# Films that contain zirconium: mean nearest-neighbour distance and surface energy

The mean nearest-neighbour distance and surface energy given here for 6 films that contain zirconium are computed values. They come from r2SCAN+SOC calculations carried out with the unnamed plane-wave code.

| crystal | crystal structure | film | mean nearest-neighbour distance (Å) | surface energy (J/m²) |
|---|---|---|---|---|
| Zr2WSi2(100) | P4/mbm | 13.3 Å | 2.573 | 2.66 |
| ZrN(001) | rock salt | 13.7 Å | 2.236 | 1.55 |
| Zr2TaGe2(100) | P4/mbm | 10.4 Å | 2.678 | 2.46 |
| Zr2S(11-20) | CdI2 type | 14.1 Å | 2.556 | 1.74 |
| ZrHfC2(110) | P4/mmm | 9.4 Å | 2.280 | 1.82 |
| ZrB2(10-11) | P6/mmm | 10.8 Å | 2.026 | 2.95 |

Surface energy and mean nearest-neighbour distance show no clear relation in this table. Of all crystals listed, Zr2TaGe2(100) has the largest mean nearest-neighbour distance (2.678 Å). ZrB2(10-11) has the smallest mean nearest-neighbour distance (2.026 Å).